Density, minimum direct gap and mean nearest-neighbour distance in a set of crystals that contain oxygen

The density, minimum direct gap and mean nearest-neighbour distance shown for the following 16 crystals that contain oxygen were obtained by calculation, with PBEsol as the method and CP2K as the code.

| crystal | structure | density (g/cm³) | minimum direct gap (eV) | mean nearest-neighbour distance (Å) |
|---|---|---|---|---|
| HfPbO3 | P4mm | 10.3 | 2.5 | 2.1558 |
| AlBiO3 | cubic perovskite | 8.7 | 1.7 | 2.0517 |
| ZrHfO4 | Pban | 8.4 | 4.3 | 2.0486 |
| SrHfCO | R3m | 8.3 | 0.7 | 2.3427 |
| TaSn2BiO6 | R-3 | 8.1 | 2.0 | 2.1202 |
| SrHfO3 | I4/mcm | 7.7 | 4.1 | 2.1723 |
| YTaO4 | P2/c | 7.7 | 4.5 | 1.9686 |
| Ba2ZrPbO6 | I4/m | 7.2 | 1.9 | 2.2488 |
| K2TaBiO6 | Fm-3m | 6.8 | 0.3 | 2.1678 |
| LaYO3 | R-3c | 6.0 | 4.1 | 2.2515 |
| NbO2 | I4_1/a | 5.9 | 0.5 | 1.9547 |
| Al3InO6 | R-3 | 4.6 | 3.5 | 1.8973 |
| Sc2O3 | P-3m1 | 4.2 | 3.9 | 2.0958 |
| Ca2SiO4 | I4/mmm | 3.8 | 5.3 | 1.9451 |
| V2MoO8 | Cmm2 | 3.7 | 1.2 | 1.7325 |
| GeO2 | P6_222 | 3.5 | 2.9 | 1.7568 |

Across these entries, the minimum direct gap and the mean nearest-neighbour distance vary without an evident pattern between them. The minimum direct gap is largest for Ca2SiO4 and smallest for K2TaBiO6, with values of 5.3 eV and 0.3 eV. The 3 crystals that contain bismuth have a mean minimum direct gap of 1.3 eV, while the others have a mean of 3.0 eV.